For 17 films with (110) faces, the mean nearest-neighbour distance and work function were calculated with PBEsol, using GPAW, and are listed in the table.

```
crystal,crystal structure,film,mean nearest-neighbour distance (Å),work function (eV)
VW2Si6(110),Immm,8.8 Å,2.53,5.04
VWGe4(110),C2/m,9.1 Å,2.60,4.86
FeNi(110),P4/mmm,5.2 Å,2.45,4.79
MnNi(110),CsCl type,10.1 Å,2.45,4.75
TaAlOs2(110),Heusler,4.4 Å,2.54,4.72
AlRu2Mo(110),Heusler,8.6 Å,2.53,4.71
AlCu(110),P4/mmm,4.0 Å,2.52,4.56
MnCdCoSi(110),P4mm,7.8 Å,2.42,4.54
Al3InCu2(110),Fmm2,6.5 Å,2.54,4.45
Al5Sb2P3(110),–,"10 Å, Sb at the surface",2.39,4.38
TaNbP2(110),Pmm2,3.5 Å,2.45,4.34
TiAl2Cu(110),P4/mmm,8.1 Å,2.58,4.24
TiCo2Sn(110),Heusler,4.2 Å,2.35,4.20
HfCu(110),CsCl type,9.0 Å,2.65,3.95
MgTi(110),CsCl type,9.4 Å,2.75,3.66
HfTiC2(110),P4/mmm,4.5 Å,2.13,3.51
Li3Au(110),Fm-3m,6.6 Å,2.62,3.46
```

The work function does not follow the mean nearest-neighbour distance in any clear way across this set. The largest mean nearest-neighbour distance in the table belongs to MgTi(110), at 2.75 Å, and the smallest to HfTiC2(110), at 2.13 Å. The crystals VWGe4(110) and Li3Au(110) have nearly the same mean nearest-neighbour distance (2.60 Å and 2.62 Å), but clearly different values of the work function: 4.86 eV and 3.46 eV.